# A table of computed elastic constant C11, Grüneisen parameter and linear thermal expansion coefficient at 300 K for crystals of the CsCl type

This table gives computed elastic constant C11, Grüneisen parameter and linear thermal expansion coefficient at 300 K for 8 crystals of the CsCl type. The calculations used PBE as implemented in Quantum ESPRESSO 7.5.

```
crystal	C11 (GPa)	Grüneisen parameter at 300 K	linear thermal expansion at 300 K (×10⁻⁶/K)
HfRu	374.66	1.71	6.7
ZrRu	332.77	1.69	7.0
TaNb	255.72	1.75	7.3
AlIr	302.20	2.12	8.4
AlRu	316.87	1.86	8.5
AlRh	288.14	2.00	9.5
YZn	91.38	1.33	13.0
YCu	118.53	1.53	13.8
```

Among these crystals, the elastic constant C11 is highest for HfRu (374.66 GPa). It is lowest for YZn (91.38 GPa). We observe an inverse trend between the linear thermal expansion coefficient at 300 K and the elastic constant C11. Exceptions may occur. AlRu and TaNb run against this trend. AlRu has the larger linear thermal expansion coefficient at 300 K (8.5 ×10⁻⁶/K against 7.3 ×10⁻⁶/K). Yet its elastic constant C11 is higher (316.87 GPa against 255.72 GPa).